### Calculated maximum shift of a host atom and defect formation energy of point defects in crystals that contain nitrogen

Below are 13 point defects in crystals that contain nitrogen with their maximum shift of a host atom and defect formation energy. The values come from PET-OMat-S calculations run in UPET.

```
crystal,crystal structure,defect,max. shift of a host atom (Å),defect formation energy (eV)
HfTiBN,R3m,"Ti vacancy, cell of 27 atoms",0.912,4.419
Al6GaBN8,P-42m,"Al vacancy (site 3 of 3), cell of 31 atoms",0.600,6.441
ZrHfTiN3,P3m1,"B interstitial, cell of 25 atoms",0.579,5.612
Nb6C5N,P-31m,"C interstitial, cell of 37 atoms",0.350,3.845
Al4GaInN6,P3m1,"Al vacancy (site 3 of 4), cell of 35 atoms",0.335,8.716
ZrSi2N4,Pm,"N vacancy (site 8 of 8), cell of 27 atoms",0.201,3.271
TiTaCN,R3m,"Ta vacancy, cell of 27 atoms",0.146,2.862
ScAl2N3,P-3m1,"N vacancy (next to 1 Al and 4 Sc), cell of 35 atoms",0.114,3.558
Hf3C2N,Immm,"N vacancy, cell of 29 atoms",0.106,3.590
YScAl2N4,P2/m,"Al-on-Sc antisite, cell of 32 atoms",0.090,1.953
YScInN3,I4mm,"Sc-on-Y antisite, cell of 30 atoms",0.087,-0.324
ScAlInN3,P3m1,"N vacancy (next to 3 In and 3 Sc), cell of 23 atoms",0.080,2.372
Ti3Al2MoN2,P3m1,"Mo vacancy, cell of 31 atoms",0.075,1.690
```

At one end of the defect formation energy column stands the Al vacancy in Al4GaInN6 with 8.716 eV. At the other end stands the Sc-on-Y antisite in YScInN3 with -0.324 eV. As a rule here, the maximum shift of a host atom is larger in crystals whose defect formation energy is higher. Not every crystal fits. The Al vacancy in Al4GaInN6 has the higher defect formation energy (8.716 eV, against 4.419 eV for the Ti vacancy in HfTiBN) but the smaller maximum shift of a host atom (0.335 Å, against 0.912 Å). Splitting the table helps here. The 4 crystals that contain scandium have a mean defect formation energy of 1.890 eV, the others one of 4.494 eV. All defects here are neutral, and their energies refer to exchange of atoms with the pure elements.